**Crystals of space group C2/c: calculated band gap and effective electron mass**

The table below lists the band gap and effective electron mass of 12 crystals of space group C2/c, all of which were calculated with PBEsol in Quantum ESPRESSO. Band gaps calculated with PBEsol are usually smaller than measured ones.

| crystal | band gap (eV) | electron mass (mₑ) |
|---|---|---|
| CaSi2O5 | 5.02 | 0.454 |
| LiTaSiO5 | 3.83 | 1.100 |
| ScInSi2O7 | 3.56 | 0.468 |
| MgSe2O5 | 3.27 | 1.671 |
| AlCuSi2O6 | 2.63 | 0.668 |
| GaCuSi2O6 | 2.07 | 0.639 |
| Ba2HgO3 | 1.28 | 0.477 |
| GaAuO3 | 1.24 | 0.903 |
| Sc3InN4 | 1.01 | 0.402 |
| NbAg3O4 | 0.91 | 1.938 |
| GaCuW2O8 | 0.78 | 1.849 |
| Sc3GaN4 | 0.60 | 0.325 |

The values of band gap give no useful indication of the effective electron mass within this set of crystals. Within the table, CaSi2O5 has the largest band gap, at 5.02 eV, while Sc3GaN4 has the smallest, at 0.60 eV.